Listed below are 14 crystals of two elements together with their density and maximum zone-centre phonon frequency without LO shift, as calculated in GPAW at the r2SCAN+D3(BJ) level. The column of mean atomic masses needs no calculation, since it comes straight from the formula.

```
crystal  structure  density (g/cm³)  mean atomic mass (u)  max. phonon at Γ, no LO shift (cm⁻¹)
PtTe2    CdI2 type            10.17                 150.1                                 168.1
HgBr2     P4_2/nmc             6.03                 120.1                                 166.5
HgBr2       Cmc2_1             6.30                 120.1                                 221.9
HgCl        I4/mmm             7.22                 118.0                                 258.7
AsI3          P6_3             4.59                 113.9                                 209.2
Bi2S3         R-3m             6.56                 102.8                                 270.4
SnSe2    CdI2 type             5.83                  92.2                                 250.9
TaS2           R3m             7.00                  81.7                                 406.0
HfS2     CdI2 type             6.04                  80.9                                 340.8
AlSe          C2/m             3.36                  53.0                                 471.6
ZrS2     CdI2 type             3.81                  51.8                                 329.1
GaP       wurtzite             4.12                  50.3                                 386.1
SeC           Pnma             2.85                  45.5                                1069.9
MgCl2    CdI2 type             2.41                  31.7                                 353.2
```

- For the maximum zone-centre phonon frequency without LO shift, the extremes are SeC (1069.9 cm⁻¹) and HgBr2 (P4_2/nmc) (166.5 cm⁻¹), the former being the highest and the latter the lowest.
- The mean atomic mass and the maximum zone-centre phonon frequency without LO shift tend to move in opposite directions: a higher mean atomic mass mostly goes with a lower maximum zone-centre phonon frequency without LO shift.
- The trend does not hold for TaS2 and ZrS2. Although the mean atomic mass of TaS2 is higher (81.7 u against 51.8 u), its maximum zone-centre phonon frequency without LO shift of 406.0 cm⁻¹ is higher than the 329.1 cm⁻¹ of ZrS2.
- AlSe also departs from the pattern when set against MgCl2: its mean atomic mass is higher (53.0 u against 31.7 u), yet its maximum zone-centre phonon frequency without LO shift is higher (471.6 cm⁻¹ against 353.2 cm⁻¹).
- Averaged over the 3 crystals that contain selenium, the maximum zone-centre phonon frequency without LO shift is 597.5 cm⁻¹. For the remaining crystals it is 282.7 cm⁻¹.